### Results for films that contain cadmium: minimum direct gap, electron affinity, ionisation energy and mean nearest-neighbour distance

We calculate the minimum direct gap, electron affinity, ionisation energy and mean nearest-neighbour distance of 7 films that contain cadmium with optB88-vdW, using SIESTA, and collect the results in the table below.

```
crystal	crystal structure	film	minimum direct gap (eV)	electron affinity (eV)	ionisation energy (eV)	mean nearest-neighbour distance (Å)
CdSnO3(100)	C2/m	17.4 Å	0.585	6.32	6.904	2.1075
Cd2SnO4(010)	Pbam	15.2 Å	0.488	5.63	6.120	2.1598
Zn3CdO4(10-10)	–	11 Å, Cd at the surface	0.514	4.79	5.305	2.0030
Cd3Te2S(110)	–	14 Å, S at the surface	0.822	4.49	5.310	2.6886
Cd3Te2Se(110)	–	14 Å, Se at the surface	0.956	4.42	5.375	2.7400
CdSnP2(110)	I-42d	4.2 Å	1.327	4.36	5.627	2.5144
CdTe(110)	–	14 Å, Te at the surface	1.128	4.08	5.206	2.8152
```

Sorting by electron affinity, we find that the minimum direct gap mostly falls as the electron affinity rises. A comparison of CdSnO3(100) and Cd2SnO4(010) runs against this tendency. CdSnO3(100) has the larger electron affinity of the two (6.32 eV against 5.63 eV), while its minimum direct gap (0.585 eV) is larger than that of Cd2SnO4(010) (0.488 eV). The largest value of the minimum direct gap belongs to CdSnP2(110) (1.327 eV) and the smallest to Cd2SnO4(010) (0.488 eV).